For 8 crystals of space group Immm, the minimum optical phonon frequency, bulk modulus, transverse speed of sound and longitudinal speed of sound were calculated in UPET 0.3.1 with PET-MAD-S 1.6, and the table collects the results.

```
crystal     min. optical phonon at Γ (cm⁻¹)  bulk modulus (GPa)  transverse speed of sound (km/s)  longitudinal speed of sound (km/s)
Al2Sn                                 75.00                63.1                              1.56                               4.038
GaIn2Te2Se                           -82.41                42.9                              1.82                               3.326
Ta2NbC3                               60.08               244.0                              3.37                               5.934
Hf2VCN2                              132.44               242.7                              3.51                               6.159
Zr4Hf3N7                              75.15               214.4                              3.64                               6.264
Y2InN3                               108.97               169.7                              3.85                               6.739
Y2Sc2InN5                             92.23               170.4                              4.60                               7.587
Ti3V2N5                              -85.79               276.6                              4.79                               8.886
```

On the whole, the longitudinal speed of sound rose with the transverse speed of sound, though not in every case. GaIn2Te2Se and Al2Sn went against this. GaIn2Te2Se had the higher transverse speed of sound, 1.82 km/s against 1.56 km/s, but its longitudinal speed of sound, 3.326 km/s, was lower than the 4.038 km/s of Al2Sn.

Of all entries, the transverse speed of sound was highest for Ti3V2N5 (4.79 km/s) and lowest for Al2Sn (1.56 km/s). Taken as a group, the 5 crystals that contain nitrogen averaged 4.08 km/s in transverse speed of sound, the remaining ones 2.25 km/s.

Imaginary phonon frequencies were written as negative values in the table. Such a value indicated that the structure, in this form, was not stable.